## Crystals of three elements: elastic constant C13, lattice thermal conductivity at 300 K and bulk modulus

This table lists the elastic constant C13, lattice thermal conductivity at 300 K and bulk modulus of 7 crystals of three elements. All values were calculated with PET-OMAD-S in UPET 0.3.1.

| crystal | C13 (GPa) | lattice thermal conductivity at 300 K (W/(m K)) | bulk modulus (GPa) |
|---|---|---|---|
| Cd3HgS4 (P-4m2) | 53.9 | 2.7 | 60 |
| Al2GaP3 (P3m1) | 43.4 | 43.1 | 81 |
| CdHgS2 (P3m1) | 43.3 | 2.2 | 59 |
| AlIn3P4 (P3m1) | 39.7 | 29.7 | 69 |
| Cd5Se4S (R3m) | 37.8 | 6.2 | 53 |
| InTlS2 (R-3m) | 35.9 | 1.3 | 53 |
| AlIn2As3 (P3m1) | 32.1 | 13.7 | 57 |

The highest elastic constant C13 here is that of Cd3HgS4, 53.9 GPa, and the lowest is that of AlIn2As3, 32.1 GPa. As a rule, the elastic constant C13 is higher where the bulk modulus is higher. This is a tendency, not a strict law. AlIn2As3 and Cd5Se4S go against this tendency. AlIn2As3 has the higher bulk modulus of the two (57 GPa against 53 GPa), yet its elastic constant C13 (32.1 GPa) is lower than that of Cd5Se4S (37.8 GPa). If you separate the 3 crystals that contain indium from the others, their mean elastic constant C13 is 35.9 GPa, against 44.6 GPa for the remainder.